The band gap and volume per atom of 16 crystals that contain sodium were calculated with PBE+D4 in CP2K and are listed below. No calculation is needed for the mean atomic mass, which follows from the formula.

| crystal | structure | band gap (eV) | mean atomic mass (u) | volume per atom (Å³) |
|---|---|---|---|---|
| NaCaAlAs2 | Pmmm | 0.00 | 48.0 | 28.1 |
| Na2CO3 | C2/m | 4.01 | 17.7 | 11.7 |
| NaCaIn3P4 | P-43m | 0.59 | 59.0 | 26.4 |
| Rb3NaBr4 | Pm-3m | 3.74 | 74.9 | 39.4 |
| Na3LiCl4 | Pm-3m | 5.17 | 27.2 | 21.4 |
| NaSrIn3P4 | P-43m | 0.34 | 64.3 | 27.7 |
| KNaF2 | R-3m | 5.97 | 25.0 | 16.1 |
| NaIO3 | P2_13 | 3.17 | 39.6 | 16.1 |
| NaAg2PS4 | P-42c | 1.32 | 49.7 | 22.2 |
| NaS4I | I4_1/amd | 0.00 | 46.4 | 28.2 |
| NaBrO3 | P2_13 | 4.06 | 30.2 | 15.5 |
| NaLiCl2 | P4/mmm | 5.44 | 25.2 | 20.0 |
| BaNaIn3P4 | P-43m | 0.00 | 69.9 | 29.2 |
| NaLi2Bi3S6 | C2/m | 1.39 | 71.3 | 21.9 |
| K2NaSbS4 | I-42m | 1.93 | 43.9 | 26.6 |
| NaAg2PS4 | I-4 | 1.39 | 49.7 | 22.3 |

Of all entries, Rb3NaBr4 has the largest volume per atom and Na2CO3 the smallest: 39.4 Å³ and 11.7 Å³. In most cases, the crystal with the higher mean atomic mass also has the larger volume per atom. An exception: the mean atomic mass of NaLi2Bi3S6 is higher than that of NaS4I (71.3 u against 46.4 u), but its volume per atom is smaller (21.9 Å³ against 28.2 Å³). Whether each of these crystals can actually be made is not established by the calculations, and some are known only on paper.